**Point defects in crystals that contain magnesium: distance to the site's neighbours and change in volume per atom**

Here are 9 point defects in crystals that contain magnesium with their distance to the site's neighbours and change in volume per atom. The values come from PET-OMAD-S calculations run in UPET 0.3.1.

```
crystal      crystal structure                                                               defect  mean distance to neighbours (Å)  change in volume (%)
MgScGe2                   Amm2                                                               25% Na                           2.9359                 2.549
MgAl2                 I4_1/amd  In-doped, +1.5% biaxial strain in the (001) plane, cell of 24 atoms                           2.8413                 1.589
Mg5Ge                      R32                                           Cd-doped, cell of 24 atoms                           3.0930                -0.317
SrMg2                 P6_3/mmc                                           Ca-doped, cell of 36 atoms                           3.7394                -0.703
MgZn5O6                     R3                                           Li-doped, cell of 48 atoms                           1.9655                -0.712
BaMg2Bi2                 P-3m1                                                               25% Sn                           2.9263                -0.769
Mg3Zn4Se4S3               Imm2                                                              12.5% P                           2.3088                -0.817
MgAl                      P2/m                                                             8.33% Li                           3.0607                -0.862
CaMg3                    Fm-3m                                           Cd-doped, cell of 32 atoms                           3.1539                -1.041
```

Of all the crystals listed, MgScGe2 with 25% Na has the largest change in volume per atom and Cd-doped CaMg3 the smallest change in volume per atom: 2.549 % and -1.041 %, respectively. There's no clear trend linking the change in volume per atom to the distance to the site's neighbours among these crystals. Compare MgScGe2 with 25% Na (distance to the site's neighbours 2.9359 Å, change in volume per atom 2.549 %) with BaMg2Bi2 with 25% Sn (distance to the site's neighbours 2.9263 Å, change in volume per atom -0.769 %): close in the first, clearly apart in the second.